## Calculation of density of states near the Fermi level, substitution energy, distance to the site's neighbours and change in volume per atom for point defects in crystals that contain lanthanum

In the table, calculated values of the density of states near the Fermi level, substitution energy, distance to the site's neighbours and change in volume per atom are given for 17 point defects in crystals that contain lanthanum. The calculations were performed with the unnamed code at the r2SCAN level.

```
crystal      crystal structure                                                               defect  DOS within 0.4 eV of the Fermi level (states/eV per atom)  substitution energy (eV)  mean distance to neighbours (Å)  change in volume (%)
La2CuO4                 I4/mmm                                            P-doped, cell of 35 atoms                                                        0.1                       6.9                             2.23                 3.698
LaCuO3                    R-3c                                            S-doped, cell of 40 atoms                                                        0.2                       3.3                             2.13                 3.183
La2BiO2                 I4/mmm                                            N-doped, cell of 25 atoms                                                        0.2                       4.3                             2.32                 1.943
LaIrGe3                   I4mm                                           In-doped, cell of 25 atoms                                                        0.3                       0.6                             2.59                 1.538
La2Sb                   I4/mmm                                           Pb-doped, cell of 30 atoms                                                        1.1                       1.2                             3.43                 0.539
La3GaO                   Pm-3m                                            N-doped, cell of 35 atoms                                                        0.6                       2.6                             2.49                 0.505
La2SeS                  P4/mmm                                           Cl-doped, cell of 32 atoms                                                        0.6                       1.1                             3.12                 0.165
La3ScGe3                 P-6m2                                           Zr-doped, cell of 28 atoms                                                        0.5                       1.0                             2.69                −0.195
La                         hcp  Y-doped, +0.8% biaxial strain in the (0001) plane, cell of 36 atoms                                                        1.7                       0.1                             3.71                −0.221
LaHg                    P4/mmm    Ga-doped, +3% biaxial strain in the (001) plane, cell of 32 atoms                                                        1.1                      −0.1                             3.57                −0.384
La6Bi3SbAs2               C2/m                                           Te-doped, cell of 36 atoms                                                        0.2                      −1.7                             3.34                −0.391
La2PN                     R-3m    O-doped, +1% biaxial strain in the (0001) plane, cell of 28 atoms                                                        0.1                      −3.7                             2.77                −0.503
La2Zn17                   R-3m                                           Ca-doped, cell of 38 atoms                                                        0.3                       0.9                             3.30                −0.621
La5Pb3                P6_3/mcm                                           Sb-doped, cell of 32 atoms                                                        0.9                      −1.1                             3.60                −0.621
La5Sb3                P6_3/mcm                                           Ge-doped, cell of 32 atoms                                                        1.0                       1.1                             3.48                −0.625
La4InTe3                I4/mmm                                           Ga-doped, cell of 32 atoms                                                        0.5                      −0.1                             3.16                −0.723
La3Co4Sn13               Pm-3n                                           Zn-doped, cell of 40 atoms                                                        0.4                       0.1                             3.25                −0.732
```

Among the crystals listed, the change in volume per atom is largest for P-doped La2CuO4, at 3.698 %, and smallest for Zn-doped La3Co4Sn13, at −0.732 %. Where the change in volume per atom is larger, the substitution energy is mostly higher too. Y-doped La goes against this: its change in volume per atom is larger than that of Ge-doped La5Sb3 (−0.221 % against −0.625 %), yet its substitution energy is lower (0.1 eV against 1.1 eV). For the 4 entries that contain oxygen, the change in volume per atom averages 2.332 %. The remaining entries average −0.213 %.

The defects are treated as neutral, and their energies refer to atoms exchanged with the pure elements.